For 15 crystals of space group I-42m, the elastic constant C12, density and minimum optical phonon frequency were calculated with PET-MAD-S 1.6, using UPET 0.3.1, and are given in the following table. Unlike the other columns, the mean atomic mass is obtained from the formula and not from calculation.

| crystal | mean atomic mass (u) | C12 (GPa) | density (g/cm³) | min. optical phonon at Γ (cm⁻¹) |
|---|---|---|---|---|
| YAlIn2N4 | 50.19 | 122 | 5.671 | 137.9 |
| Al2GaAsN4 | 31.83 | 120 | 4.559 | 91.7 |
| TiZnCu2S4 | 46.07 | 79 | 4.065 | 72.7 |
| HfZnCu2Se4 | 85.86 | 67 | 6.241 | 46.4 |
| HfBeAg2S4 | 66.44 | 64 | 5.212 | 41.8 |
| Cu2AgAsSe4 | 78.22 | 57 | 5.694 | 29.4 |
| Cu2AgPSe4 | 72.73 | 56 | 5.540 | 27.7 |
| BeAg2SnS4 | 58.96 | 55 | 4.628 | 51.7 |
| Cu2AgSbSe4 | 84.08 | 55 | 5.773 | 31.9 |
| Mg2GaAgS4 | 44.31 | 53 | 3.324 | 60.1 |
| MgCu2GeSe4 | 67.49 | 53 | 4.938 | 57.7 |
| LiCu2SbS4 | 48.00 | 45 | 3.964 | 76.5 |
| Na2CdSiS4 | 39.34 | 43 | 2.704 | 58.2 |
| LiMg2GaS4 | 31.69 | 39 | 2.451 | 124.3 |
| Na2SrSiS4 | 36.24 | 11 | 2.568 | 59.3 |

A higher density goes, as a rule, with a higher elastic constant C12. An exception is Cu2AgSbSe4 compared with Al2GaAsN4. Although Cu2AgSbSe4 has the higher density, 5.773 g/cm³ against 4.559 g/cm³, its elastic constant C12 of 55 GPa is lower than the 120 GPa of Al2GaAsN4.

The density hardly distinguishes YAlIn2N4 from Cu2AgAsSe4 (5.671 g/cm³ against 5.694 g/cm³). The elastic constant C12, however, is 122 GPa for YAlIn2N4 and 57 GPa for Cu2AgAsSe4. A mean elastic constant C12 of 49 GPa is found for the 8 crystals that contain sulfur, and one of 76 GPa for the rest. The series Cu2AgPSe4 56 GPa, Cu2AgAsSe4 57 GPa, Cu2AgSbSe4 55 GPa differs in one element only, taken from successive periods of the same group. The elastic constant C12 is not monotonic along it.